### Minimum direct gaps of crystals that contain copper

We calculated the minimum direct gaps of 13 crystals that contain copper with r2SCAN, using VASP, and collected the results in the table below. Relaxation of the structures was done separately, with PBE. No calculation was needed for the mean atomic mass. It is fixed by each formula.

| crystal | structure | mean atomic mass (u) | minimum direct gap (eV) |
|---|---|---|---|
| CuSbSe2 | Pnma | 85.8 | 0.8 |
| Cu2ZnSnS4 | I-4 | 54.9 | 0.4 |
| Cu2ICl | R-3m | 72.4 | 0.4 |
| AlGaCu2O4 | P-6m2 | 36.0 | 2.2 |
| AlCuS2 | I-42d | 38.7 | 2.1 |
| AlGaCu2O4 | P2/m | 36.0 | 1.6 |
| GaCuO2 | P6_3/mmc | 41.3 | 1.9 |
| AlInCu2O4 | C2/m | 41.6 | 1.3 |
| CuScO2 | P6_3/mmc | 35.1 | 2.6 |
| AlCuO2 | P6_3/mmc | 30.6 | 3.0 |
| Cu2ZnSnS4 | Pmn2_1 | 54.9 | 0.3 |
| CuAuO | Cmme | 92.2 | 0.3 |
| CuBiSCl2 | Cmcm | 75.1 | 0.8 |

The mean minimum direct gap is 2.0 eV among the 5 crystals that contain aluminium and 0.9 eV among the others. Where the mean atomic mass is higher, the minimum direct gap is usually smaller. CuSbSe2 and Cu2ZnSnS4 (Pmn2_1) run the other way. The mean atomic mass of CuSbSe2, at 85.8 u, is higher than the 54.9 u of Cu2ZnSnS4 (Pmn2_1), yet the minimum direct gap of CuSbSe2 is larger, at 0.8 eV against 0.3 eV.